### The shear modulus, elastic constant C44 and elastic constant C11 of crystals of four elements

The table lists the shear modulus, elastic constant C44 and elastic constant C11 of 10 crystals of four elements, calculated with PET-OMat-S in UPET 0.3.1.

| crystal | shear modulus (GPa) | C44 (GPa) | C11 (GPa) |
|---|---|---|---|
| GaInSbN (R3m) | 21.1 | 20.1 | 89.19 |
| ZnAu2GeTe4 (I-4) | 17.6 | 24.0 | 60.44 |
| MnZn2CdO4 (P3m1) | 31.9 | 27.8 | 149.37 |
| ScTaPd2Si2 (R3m) | 48.4 | 42.2 | 218.21 |
| Sr2ScVO6 (P4/mmm) | 87.0 | 72.7 | 274.16 |
| TiAl2Co4W (P4/mmm) | 86.4 | 104.0 | 320.84 |
| MnCo2Ni4Pd (P-4m2) | 80.6 | 116.8 | 222.62 |
| ZrNb4VN6 (P3m1) | 89.0 | 136.9 | 337.24 |
| Hf3V2CN4 (R3m) | 138.2 | 154.9 | 410.90 |
| HfTi2C2N (I4mm) | 175.1 | 164.4 | 464.79 |

A higher elastic constant C11 tends to go with a higher shear modulus, although not in every case. One departure from the trend concerns TiAl2Co4W and Sr2ScVO6. The elastic constant C11 is 320.84 GPa for TiAl2Co4W and 274.16 GPa for Sr2ScVO6, while the shear modulus is 86.4 GPa and 87.0 GPa respectively, so the shear modulus of TiAl2Co4W is lower.